The distance to the site's neighbours, substitution energy, maximum atomic spin moment and maximum gap near the Fermi level of 8 point defects in crystals that contain cadmium were computed with the unnamed plane-wave code, using PBE, and are shown in the following table.

| crystal | crystal structure | defect | mean distance to neighbours (Å) | substitution energy (eV) | max. spin moment of an atom (μB) | max. gap near the Fermi level (eV) |
|---|---|---|---|---|---|---|
| CdSO4 | Pmn2_1 | Cu-doped, cell of 24 atoms | 2.28 | 2.395 | 0.62 | 2.04 |
| CdBr2 | – | Au-doped, sheet, cell of 36 atoms | 2.84 | 2.625 | 0.37 | 1.72 |
| V2Cd2O7 | C2/m | N-doped, cell of 33 atoms | 1.80 | 4.798 | 0.43 | 1.57 |
| Mg4CdO5 | I4/m | Cu-doped, cell of 40 atoms | 2.19 | 0.877 | 0.57 | 1.33 |
| MgZnCd2S2O2 | Amm2 | N-doped, cell of 32 atoms | 1.98 | 4.049 | 0.31 | 0.88 |
| Cd4SeS3 | Pmm2 | Mn-doped, cell of 32 atoms | 2.43 | 0.212 | 4.10 | 0.65 |
| MgZnCd4Te6 | Cm | Sb-doped, cell of 36 atoms | 3.10 | 2.152 | 0.31 | 0.50 |
| MnCd2S3 | P3m1 | Se-doped, cell of 24 atoms | 2.61 | 0.209 | 4.19 | 0.34 |

As a rule, the maximum atomic spin moment is smaller where the substitution energy is higher, though the rule is not strict. The tendency does not hold for N-doped V2Cd2O7 and Sb-doped MgZnCd4Te6. With 4.798 eV against 2.152 eV, N-doped V2Cd2O7 has the higher substitution energy, but with 0.43 μB against 0.31 μB, its maximum atomic spin moment is larger. The mean maximum atomic spin moment is 2.31 μB for the 4 crystals that contain sulfur and 0.42 μB for all others.

Defect energies are given for neutral defects, where atoms are taken from or given to the pure elements.